Using SevenNet 0.13.0 with SevenNet-0+D3(BJ), the Young's modulus, bulk modulus, minimum optical phonon frequency and density were calculated for each of 11 crystals of four elements, and the table records the results.

```
crystal,structure,Young's modulus (GPa),bulk modulus (GPa),min. optical phonon at Γ (cm⁻¹),density (g/cm³)
MgZnCd2Se4,P3m1,35,50.0,26.10,4.9
KLaSn2O6,Amm2,193,142.2,32.28,6.3
NbAlPb2O6,Pmm2,173,136.3,38.40,8.3
Ti2IBrN2,Pmm2,62,41.4,39.84,4.8
NaBiAsBr,R3m,29,28.7,41.38,5.8
Li6LaYSb4,P2/m,56,50.0,46.84,5.0
SrZnNF,P4/nmm,78,69.8,53.20,5.5
Bi4BrCl3O4,Amm2,64,47.2,58.79,7.9
Ba3Zr2HfO9,P4/mmm,237,161.8,64.97,6.8
Li6LaYP4,P2/m,95,65.8,90.38,3.4
VCr2AlO6,R3,165,202.9,188.56,4.6
```

As a rule, though not without exceptions, the crystals with the higher Young's modulus were also those with the higher bulk modulus. For KLaSn2O6 compared with VCr2AlO6, the tendency was reversed. The Young's modulus was 193 GPa against 165 GPa, while the bulk modulus was 142.2 GPa against 202.9 GPa, so KLaSn2O6 had the higher Young's modulus and still the lower bulk modulus. The bulk modulus was highest for VCr2AlO6 and lowest for NaBiAsBr, with values of 202.9 GPa and 28.7 GPa. For the 5 entries that contain oxygen, the mean bulk modulus came to 138.1 GPa, whereas the other entries gave 50.9 GPa.